Computed substitution energy, change in volume per atom and distance to the site's neighbours for point defects in crystals that contain niobium

We computed the substitution energy, change in volume per atom and distance to the site's neighbours of 16 point defects in crystals that contain niobium at the PET-OMat-S level in UPET 0.3.1, and the table gathers the values.

```
crystal   crystal structure                                                              defect  substitution energy (eV)  change in volume (%)  mean distance to neighbours (Å)
NbSi3C4                P3m1                                           V-doped, cell of 32 atoms                    -0.412                -1.518                           1.9784
NbIr                 P4/mmm                                           V-doped, cell of 32 atoms                     0.111                -0.747                           2.7771
NbP                  I4_1md                                           W-doped, cell of 36 atoms                     1.124                -0.660                           2.5175
NbVN2                  Pmm2                                          Cr-doped, cell of 32 atoms                     1.476                -0.417                           2.1194
Ta3Nb                 Fm-3m                                           W-doped, cell of 32 atoms                    -0.108                -0.409                           2.8262
Nb3Pt                 Pm-3n                                          Ti-doped, cell of 32 atoms                    -0.281                -0.352                           3.0087
Nb                   I4/mmm  W-doped, +1.5% biaxial strain in the (001) plane, cell of 32 atoms                     0.001                -0.340                           3.0421
LaNbO4               I4_1/a                                          Re-doped, cell of 48 atoms                     4.724                 0.152                           1.8292
Hf2NbCN2               P3m1                                          Zr-doped, cell of 24 atoms                     0.056                 0.341                           2.2822
TaNbC2               P4/mmm                                          Hf-doped, cell of 32 atoms                    -1.150                 0.514                           2.2551
YNbO4                  C2/c                                          Zr-doped, cell of 24 atoms                     0.161                 0.661                           2.0287
Nb3Al                 Pm-3n                                          Hf-doped, cell of 32 atoms                     0.061                 0.689                           3.0634
Nb2C              CdI2 type                                          Zr-doped, cell of 27 atoms                    -0.066                 0.899                           2.2632
Nb3Se4               P6_3/m                                          Te-doped, cell of 42 atoms                     1.069                 1.359                           2.8319
NbSi2C3                P3m1                                           B-doped, cell of 24 atoms                     1.177                 1.500                           2.0465
HfNbAl6                C2/m                                          Sn-doped, cell of 24 atoms                     0.645                 1.732                           2.9530
```

Of all the entries, Re-doped LaNbO4 reaches the highest substitution energy (4.724 eV), while Hf-doped TaNbC2 has the lowest substitution energy (-1.150 eV). The distance to the site's neighbours and the substitution energy do not appear to be related in any systematic way here. The defects considered here are neutral. Their energies are given for atoms exchanged with the pure elements.